For this part of the report we calculated the minimum direct gap and electron affinity of 8 films with (001) faces using TPSS in VASP 6.6.1, and the results are collected in the table. For the crystal structures we relied on a previous relaxation done with PBEsol.

```
crystal,crystal structure,film,minimum direct gap (eV),electron affinity (eV)
LuN(001),rock salt,7.0 Å,0.333,2.8
PbTe(001),rock salt,16.1 Å,0.886,3.6
PbS(001),rock salt,17.7 Å,1.007,3.3
Si(001),C2/m,"7.9 Å, H-capped",1.339,3.9
BiS2(001),C2/m,13.2 Å,1.502,3.7
BaSe(001),rock salt,9.9 Å,1.955,2.2
Sr2TiO4(001),I4/mmm,12.5 Å,2.251,1.9
TaInO4(001),P2/c,5.2 Å,3.024,3.9
```

Comparing the minimum direct gap with the electron affinity does not show a clear pattern for these crystals.